Listed in the table are the linear thermal expansion coefficient at 300 K and volume per atom of 13 crystals that contain lanthanum, computed with PBEsol using the VASP 6.6.1 code.

```
crystal	structure	linear thermal expansion at 300 K (×10⁻⁶/K)	volume per atom (Å³)
LaRu3B2	P6/mmm	8	13.3
LaB2C2	P4/mbm	5	11.3
LaYS2	P4/mmm	11	22.5
La3YSe4	Pm-3m	12	26.3
LaI3	P6_3/m	22	38.0
KLaO2	R-3m	14	18.2
La4AsP3	Pm-3m	9	27.1
LaY3As4	Pm-3m	10	25.0
La2PS	P4/mmm	9	25.6
LaPO4	I4_1/amd	4	13.6
LaCl3	P6_3/m	17	25.7
LaLuV2O8	I-4m2	4	13.7
LaPb3S4	Pm-3m	17	25.8
```

As a rule, though not without exceptions, the crystals whose linear thermal expansion coefficient at 300 K is larger also have a larger volume per atom. Look at KLaO2 and La4AsP3 to see that the rule is not strict: KLaO2 has a larger linear thermal expansion coefficient at 300 K (14 ×10⁻⁶/K against 9 ×10⁻⁶/K), but a smaller volume per atom (18.2 Å³ against 27.1 Å³).